The table lists the substitution energy and distance to the site's neighbours of 18 tellurium-doped crystals that contain sulfur. All values were calculated with PET-OMat-S in UPET.

| crystal | crystal structure | defect | substitution energy (eV) | mean distance to neighbours (Å) |
|---|---|---|---|---|
| Ni3Sn2S2 | R-3m | Te-doped, cell of 28 atoms | 0.98 | 2.48 |
| CrCuS2 | R3m | Te-doped, cell of 28 atoms | 1.41 | 2.55 |
| Pt3Se4S2 | – | Te-doped, sheet, cell of 27 atoms | 0.11 | 2.66 |
| LaCuSO | P4/nmm | Te-doped, cell of 32 atoms | 0.83 | 2.68 |
| Zn2Cd2HgS5 | R3m | Te-doped, cell of 30 atoms | 0.47 | 2.71 |
| MgCdS2 | P3m1 | Te-doped, cell of 36 atoms | 1.09 | 2.76 |
| Nb3S4 | P6_3/m | Te-doped, cell of 28 atoms | 2.23 | 2.78 |
| Ag3SBr | R3 | Te-doped, cell of 35 atoms | -0.01 | 2.79 |
| MgCd5S6 | P3m1 | Te-doped, cell of 36 atoms | 0.65 | 2.80 |
| CdHg2Se2S | Cmc2_1 | Te-doped, cell of 36 atoms | 0.28 | 2.82 |
| Cd4Hg2Se5S | P3m1 | Te-doped, cell of 36 atoms | 0.35 | 2.83 |
| InS | – | Te-doped, sheet, cell of 36 atoms | 0.47 | 2.84 |
| In2S3 | R-3c | Te-doped, cell of 40 atoms | 0.96 | 2.87 |
| TiSn3S8 | R-3m | Te-doped, cell of 24 atoms | 0.61 | 2.91 |
| Sn2SeS3 | Imm2 | Te-doped, cell of 24 atoms | 0.53 | 2.91 |
| ScInS2 | P6_3/mmc | Te-doped, cell of 32 atoms | 1.05 | 2.95 |
| YS | rock salt | Te-doped, cell of 32 atoms | 2.05 | 2.96 |
| Bi4SeS | P-3m1 | Te-doped, cell of 36 atoms | 0.20 | 3.14 |

- Of all the crystals, Te-doped Bi4SeS has the largest distance to the site's neighbours. It is 3.14 Å. At the other end stands Te-doped Ni3Sn2S2, with 2.48 Å.
- Is the substitution energy related to the distance to the site's neighbours here? The table shows no clear link.
- A similar distance to the site's neighbours does not mean a similar substitution energy. Te-doped Nb3S4 and Te-doped MgCd5S6 show this. Their distance to the site's neighbours values are 2.78 Å and 2.80 Å. Their substitution energy values are 2.23 eV and 0.65 eV.

Each defect is neutral. Its energy assumes that atoms are exchanged with the pure elements.